**A table of crystals of space group P6_3/mmc that contain iridium with their density, mean nearest-neighbour distance and formation energy**

Calculations with PBEsol in VASP 6.6.1 supply the density, mean nearest-neighbour distance and formation energy of 7 crystals of space group P6_3/mmc that contain iridium, and these values make up the table below. The mean atomic mass in the table is not a result of the calculations. It follows directly from the chemical formula.

| crystal | density (g/cm³) | mean nearest-neighbour distance (Å) | mean atomic mass (u) | formation energy (eV/atom) |
|---|---|---|---|---|
| Mn3Ir | 13.139 | 2.435 | 89.26 | -0.21 |
| VIr3 | 19.105 | 2.657 | 156.90 | -0.52 |
| Nb2Al3Ir | 8.324 | 2.602 | 76.50 | -0.62 |
| NbIr3 | 19.003 | 2.724 | 167.39 | -0.64 |
| SrIrAs | 8.626 | 2.704 | 118.25 | -0.66 |
| TaIr3 | 21.451 | 2.726 | 189.40 | -0.68 |
| LaIr3SiGe | 13.287 | 2.604 | 136.05 | -0.81 |

In most cases, the crystals whose mean nearest-neighbour distance is larger are also those whose mean atomic mass is higher. One exception is Nb2Al3Ir. Its mean nearest-neighbour distance of 2.602 Å exceeds the 2.435 Å of Mn3Ir, while its mean atomic mass, at 76.50 u, is lower than that of Mn3Ir, at 89.26 u. The crystals Nb2Al3Ir and LaIr3SiGe have nearly the same mean nearest-neighbour distance (2.602 Å and 2.604 Å) but clearly different mean atomic masses (76.50 u and 136.05 u). The mean nearest-neighbour distance ranges from 2.435 Å for Mn3Ir to 2.726 Å for TaIr3.